**Calculated density and shortest interatomic distance, crystals of two elements**

The following table holds density and shortest interatomic distance of 10 crystals of two elements, as computed with PBE in the unnamed plane-wave code.

| crystal | density (g/cm³) | shortest distance (Å) |
|---|---|---|
| TlBr (zinc blende) | 4.5 | 3.25 |
| SnS (rock salt) | 5.0 | 2.92 |
| YbSi2 (fluorite) | 5.7 | 2.80 |
| BiSb (wurtzite) | 6.4 | 2.99 |
| BeS (P6_422) | 2.5 | 2.16 |
| FePt (P4/mmm) | 14.8 | 2.70 |
| TeO2 (P2_12_12_1) | 5.5 | 1.91 |
| Li2S (antifluorite) | 1.6 | 2.47 |
| ZrSi2 (Cmcm) | 4.9 | 2.42 |
| NaI (CsCl type) | 3.7 | 3.52 |

The density does not follow the shortest interatomic distance in any clear way here. Among these crystals, NaI shows the largest shortest interatomic distance (3.52 Å), while TeO2 shows the smallest (1.91 Å).

Densities from PBE usually run slightly low, because the method gives volumes slightly larger than measured.